# Summary of static permittivities for crystals of three elements

This table holds calculated static permittivities for 18 crystals of three elements, obtained with PBEsol in the unnamed code. The mean atomic mass needed no calculation beyond the formula.

```json
[
  {"crystal": "LiBF4", "structure": "Cmcm", "static relative permittivity": 5.2, "mean atomic mass (u)": 16},
  {"crystal": "ScAl2N3", "structure": "P6_3mc", "static relative permittivity": 10.8, "mean atomic mass (u)": 23},
  {"crystal": "Si3GeO8", "structure": "C2/m", "static relative permittivity": 11.9, "mean atomic mass (u)": 24},
  {"crystal": "Ca2MgO3", "structure": "P-3m1", "static relative permittivity": 14.8, "mean atomic mass (u)": 25},
  {"crystal": "ZrSi2N4", "structure": "R3m", "static relative permittivity": 30.0, "mean atomic mass (u)": 29},
  {"crystal": "V2ZnO6", "structure": "C2", "static relative permittivity": 12.3, "mean atomic mass (u)": 29},
  {"crystal": "LiYO2", "structure": "P6_3/mmc", "static relative permittivity": 18.9, "mean atomic mass (u)": 32},
  {"crystal": "ScGaO3", "structure": "R3c", "static relative permittivity": 18.1, "mean atomic mass (u)": 33},
  {"crystal": "Sc3GaN4", "structure": "R-3m", "static relative permittivity": 48.2, "mean atomic mass (u)": 33},
  {"crystal": "Al3InS6", "structure": "R3", "static relative permittivity": 16.5, "mean atomic mass (u)": 39},
  {"crystal": "HfSiO4", "structure": "P-6m2", "static relative permittivity": 3.9, "mean atomic mass (u)": 45},
  {"crystal": "YInO3", "structure": "R3c", "static relative permittivity": 14.3, "mean atomic mass (u)": 50},
  {"crystal": "CsNbO3", "structure": "P4mm", "static relative permittivity": 30.9, "mean atomic mass (u)": 55},
  {"crystal": "CaPbO3", "structure": "R-3", "static relative permittivity": 13.2, "mean atomic mass (u)": 59},
  {"crystal": "LaAgO2", "structure": "P6_3/mmc", "static relative permittivity": 11.8, "mean atomic mass (u)": 70},
  {"crystal": "AlAuS2", "structure": "P6_3/mmc", "static relative permittivity": 10.6, "mean atomic mass (u)": 72},
  {"crystal": "ZnGa2Se4", "structure": "I-4", "static relative permittivity": 11.0, "mean atomic mass (u)": 74},
  {"crystal": "Ba2PbO4", "structure": "I4/mmm", "static relative permittivity": 35.7, "mean atomic mass (u)": 78}
]
```

In this set, the static permittivity did not follow the mean atomic mass in any recognisable pattern. The static permittivity ranged from 3.9 for HfSiO4 to 48.2 for Sc3GaN4. Averaged over the 3 crystals that contain nitrogen, the static permittivity was 29.7, compared with 15.3 for the others.